For this exercise, the minimum direct gap and effective electron mass of 13 crystals that contain barium were calculated with rSCAN, using Quantum ESPRESSO, and collected in the table below. Before these calculations, the crystal structures had been relaxed with r2SCAN. Unlike the other columns, the mean atomic mass was not calculated but taken from the chemical formula.

```
crystal            structure  minimum direct gap (eV)  electron mass (mₑ)  mean atomic mass (u)
BaAu2O4               I4_1/a                    1.827                 1.9                 85.04
BaSc2TiO6                R32                    2.559                 1.1                 37.11
Ba3CaTa2O9          P6_3/mmc                    3.914                 0.9                 63.86
BaCaTi2O6               Amm2                    2.893                 0.7                 36.91
BaSrHfTiO6            P4/mmm                    2.511                 0.7                 54.73
Ba2HfTiO6               P4mm                    2.970                 0.7                 59.70
Ba2HfTiO6             P4/mmm                    2.884                 0.7                 59.70
BaSrTi2O6               I4mm                    2.337                 0.6                 41.67
BaTiO3      cubic perovskite                    2.400                 0.6                 46.64
BaO2                  I4/mmm                    2.657                 0.6                 56.44
BaClF                 P4/nmm                    5.959                 0.5                 63.93
BaLi2O2             I4_1/amd                    3.279                 0.4                 36.64
BaAu2O2             I4_1/amd                    1.962                 0.3                112.65
```

We found no clear connection between minimum direct gap and mean atomic mass among these crystals. Of all entries, BaClF had the largest minimum direct gap (5.959 eV) and BaAu2O4 the smallest minimum direct gap (1.827 eV).

The calculations said nothing about whether every one of these crystals can be synthesised. Some are known only as predictions.